Point defects in crystals that contain carbon: gap between filled and empty levels and substitution energy

Below are gap between filled and empty levels and substitution energy for 8 point defects in crystals that contain carbon. All values come from PBEsol calculations run in CP2K.

```
crystal	crystal structure	defect	gap between filled and empty levels (eV)	substitution energy (eV)
Sc4C3	I-43d	Ti-doped, cell of 56 atoms	0.00	0.301
CaMgC2N4	C2/m	Sr-doped, cell of 32 atoms	3.41	0.525
GeC3O8	C2	Sb-doped, cell of 24 atoms	0.36	0.315
SiC	R3m	N-doped, cell of 40 atoms	0.00	-0.315
SnC	P3m1	Ga-doped, cell of 30 atoms	0.00	0.030
AgBC4N4	P-43m	As-doped, cell of 40 atoms	0.34	2.659
Si3GeC2	C222_1	B-doped, cell of 24 atoms	0.00	0.093
HfSiC2	P3m1	La-doped, cell of 48 atoms	0.30	3.251
```

Crystals with higher substitution energies mostly have larger gaps between filled and empty levels as well. La-doped HfSiC2 and Sr-doped CaMgC2N4 go against this. La-doped HfSiC2 has the higher substitution energy (3.251 eV against 0.525 eV), yet its gap between filled and empty levels, 0.30 eV, is smaller than that of Sr-doped CaMgC2N4, 3.41 eV.